**Table of elastic constant C13, shear modulus, elastic constant C11 and elastic constant C44: crystals that contain copper**

The table collects calculated elastic constant C13, shear modulus, elastic constant C11 and elastic constant C44 for 13 crystals that contain copper. The method was MACE-MPA-0, and the program MACE.

```
crystal             C13 (GPa)  shear modulus (GPa)  C11 (GPa)  C44 (GPa)
AlCo6Cu (P4/mmm)        149.0                   69        218        109
Cu2ReMoO6 (R-3)         132.3                   47        240         68
Fe3Co2Cu7 (P-4m2)       130.6                   60        190         95
Ni2CuRu (R3m)           121.6                   90        364         82
CoCu (P4/nmm)           118.7                   66        194         96
TiCu2 (P6/mmm)           93.1                   50        255         29
Ga2CuAuO4 (P-6m2)        85.4                   46        182         26
AlCoCu2 (R3m)            84.8                   52        209         51
VCuS2 (P-3m1)            63.8                   26        112         23
CoCuAg (P3m1)            63.2                   43        218         35
Al3CuAg (P3m1)           55.8                   23        126         25
La2GaCu (P4/mmm)         41.7                   20         68         27
Ca2CuAsO4 (P4/mmm)       24.9                   44        231         19
```

Looking down the column for elastic constant C13, we find the highest value for AlCo6Cu (149.0 GPa) and the lowest for Ca2CuAsO4 (24.9 GPa). There is a tendency for elastic constant C13 and elastic constant C44 to go together: a higher elastic constant C13 generally comes with a higher elastic constant C44. Not every pair fits, however. For Cu2ReMoO6 and CoCu the elastic constant C13 is 132.3 GPa and 118.7 GPa, and the elastic constant C44 is 68 GPa and 96 GPa, so the higher elastic constant C13 here goes with the lower elastic constant C44.